Table of volume per atom, density and formation energy for crystals of space group P3m1

Calculations with PBE in GPAW supplied the volume per atom, density and formation energy shown below for 10 crystals of space group P3m1. The mean atomic mass is not a calculated result but follows directly from the formula.

\begin{tabular}{lrrrr}
\hline
crystal & mean atomic mass (u) & volume per atom (Å³) & density (g/cm³) & formation energy (eV/atom) \\
\hline
HfSi4C5 & 35.1 & 11.656 & 5.0 & -0.115 \\
Al3As2N & 40.8 & 18.887 & 3.6 & -0.384 \\
Si12Sn3C & 44.1 & 21.215 & 3.4 & 0.203 \\
Si6GeSn & 45.0 & 22.569 & 3.3 & 0.100 \\
In3B3AsP5 & 50.6 & 18.826 & 4.5 & 0.154 \\
Au2BrCl & 127.3 & 28.003 & 7.6 & 0.065 \\
AlPtIr & 138.1 & 14.720 & 15.6 & -0.534 \\
In2Cu2Au3SnBi & 141.7 & 22.968 & 10.2 & -0.046 \\
K3NaAu8 & 143.0 & 23.189 & 10.2 & -0.317 \\
In3Ag2Au9Pd & 162.6 & 21.023 & 12.8 & -0.047 \\
\hline
\end{tabular}

As a rule, though not without exceptions, the crystals whose density is higher also have the higher mean atomic mass. One exception is HfSi4C5: its density of 5.0 g/cm³ is higher than the 3.3 g/cm³ of Si6GeSn, but its mean atomic mass, 35.1 u, is lower than that of Si6GeSn, 45.0 u. The atoms of Si6GeSn are heavier than those of HfSi4C5, yet Si6GeSn is less dense. The explanation is the volume per atom, 22.569 Å³ for Si6GeSn and 11.656 Å³ for HfSi4C5. Density being mean atomic mass divided by volume per atom, the additional room outweighs the heavier atoms. Such calculations leave open whether each of these crystals can be made, and some of them exist only on paper.